The density of states near the Fermi level and degree of spin polarisation near the Fermi level of crystals of two elements

For 18 crystals of two elements, the density of states near the Fermi level and degree of spin polarisation near the Fermi level were calculated with PBE using GPAW, and the results are collected in the following table. Before these calculations, the structures had been relaxed with PBEsol. The mean atomic mass is derived from the composition given by the formula, not from any calculation.

```
crystal    structure  mean atomic mass (u)  DOS within 0.2 eV of the Fermi level (states/eV per atom)  degree of spin polarisation (%)
MnBi       NiAs type                   132                                                      0.490                                5
CoPd3     Cu3Au type                    95                                                      1.516                               65
Co3Ir     Cu3Au type                    92                                                      1.532                                8
FePd            R-3m                    81                                                      0.813                               67
CoRh            Cmcm                    81                                                      1.437                               11
CoRu            Pmm2                    80                                                      1.287                               17
In2Fe3          R-3m                    79                                                      0.831                               46
Fe2Pd           Immm                    73                                                      0.896                               68
Fe7W           Im-3m                    72                                                      0.580                               10
CoCu         WC type                    61                                                      0.978                               66
FeCo3           Pmmm                    58                                                      0.965                               55
FeCo        I4_1/amd                    57                                                      1.148                               37
FeNi            R-3m                    57                                                      0.901                               45
Co4N           P-43m                    50                                                      1.082                               33
AlCo2    cubic Laves                    48                                                      1.236                               54
MnS        rock salt                    43                                                      0.618                               21
VC           WC type                    31                                                      0.912                                9
FeF2          rutile                    31                                                      0.438                              100
```

The mean atomic mass does not follow the degree of spin polarisation near the Fermi level in any evident way here. Of the crystals listed, 3 contain palladium. Their mean degree of spin polarisation near the Fermi level is 67 %, while the mean for all others is 34 %.